## Films with (100) faces that contain germanium: density of states near the Fermi level and work function

The table lists the density of states near the Fermi level and work function of 11 films with (100) faces that contain germanium, calculated with LDA in GPAW. All structures had first been relaxed, using PBEsol.

```
crystal	crystal structure	film	DOS within 0.2 eV of the Fermi level (states/eV per atom)	work function (eV)
V2W5Si5Ge3(100)	–	8 Å, V at the surface	0.75	4.669
Ti2SiGe(100)	C2/m	8.7 Å	0.73	3.964
TiPtSiGe(100)	–	7 Å, Pt at the surface	0.72	5.118
HfGe2(100)	–	8 Å, Ge at the surface	0.70	4.753
Ta2W5Si5Ge3(100)	–	8 Å, Ta at the surface	0.69	4.630
Hf2Ge3Pb(100)	–	8 Å, Pb at the surface	0.59	4.476
ZrGe(100)	Pnma	10.5 Å	0.57	3.057
Ni3Si2Ge(100)	–	8 Å, Ge at the surface	0.56	4.939
WSiGe(100)	I4mm	8.1 Å	0.54	5.058
ZrTiSi2Ge2(100)	C2	10.9 Å	0.49	4.278
Pt3Si2Ge(100)	–	8 Å, Ge at the surface	0.44	5.055
```

The density of states near the Fermi level ranges from 0.44 states/eV per atom for Pt3Si2Ge(100) to 0.75 states/eV per atom for V2W5Si5Ge3(100). The work function does not follow the density of states near the Fermi level in any clear way here. The density of states near the Fermi level hardly differs between ZrGe(100) (0.57 states/eV per atom) and Ni3Si2Ge(100) (0.56 states/eV per atom), while the work function does (3.057 eV against 4.939 eV).